For 11 point defects in crystals that contain copper, change in volume per atom and distance to the site's neighbours were calculated with SevenNet-l3i5 in SevenNet and are tabulated below.

```
crystal,crystal structure,defect,change in volume (%),mean distance to neighbours (Å)
CuAsN2,I-42d,"Si-doped, cell of 32 atoms",-1.22,1.758
CuO,P4_2/mmc,"25% Cl, +1% biaxial strain in the (001) plane",8.33,2.187
CuS,P6_3/mmc,16.7% As,1.80,2.350
AlInCu2S4,I-4,"Zn-doped, cell of 32 atoms",0.78,2.363
CuBSe2,I-42d,"Zn-doped, cell of 40 atoms",0.80,2.479
Cu2ZnSnS4,I-4,"In-doped, cell of 32 atoms",-0.04,2.493
CuBiSeO,P4/nmm,"Co-doped, cell of 32 atoms",-0.85,2.603
Cu,fcc,"Hf-doped, cell of 27 atoms",3.22,2.631
AlCu,NiAs type,12.5% Au,3.43,2.728
CuAu2,P-3m1,"Fe-doped, cell of 27 atoms",-0.18,2.806
CuBi2,I4/mcm,"Ni-doped, cell of 24 atoms",-0.66,2.942
```

Here the distance to the site's neighbours does not follow the change in volume per atom in any evident way.